### Listing of bulk modulus, elastic constant C44 and maximum zone-centre phonon frequency without LO shift for crystals of three elements

Below are 12 crystals of three elements with their bulk modulus, elastic constant C44 and maximum zone-centre phonon frequency without LO shift, each calculated in MACE 0.3.16 using MACE-MPA-0.

```
crystal	structure	bulk modulus (GPa)	C44 (GPa)	max. phonon at Γ, no LO shift (cm⁻¹)
Ni2SeS	R-3m	112	53	209.51
Y2ScN3	P-3m1	174	133	581.87
Rb4HfSe4	P-43m	15	8	215.87
K3PtO2	P4_2/mnm	29	1	535.64
Fe3MoGe4	R3	111	68	241.00
ZrNiGe	half-Heusler	154	78	232.50
La5AlO9	R3	103	31	632.48
CdPb3Te4	R-3m	40	19	128.72
MgCu4P2	P4_2/mnm	104	35	339.62
NbCo4W	F-43m	239	90	324.82
Hf2MnNi	P4/mmm	133	61	200.56
Al2Os6C	P4/mmm	284	85	384.17
```

At the top in elastic constant C44 stands Y2ScN3 with 133 GPa, at the bottom K3PtO2 with 1 GPa. A higher elastic constant C44 mostly goes with a higher bulk modulus. Not every pair follows the rule. The elastic constant C44 of Y2ScN3 is higher than that of Al2Os6C, 133 GPa against 85 GPa, yet its bulk modulus, 174 GPa, is lower than that of Al2Os6C, 284 GPa.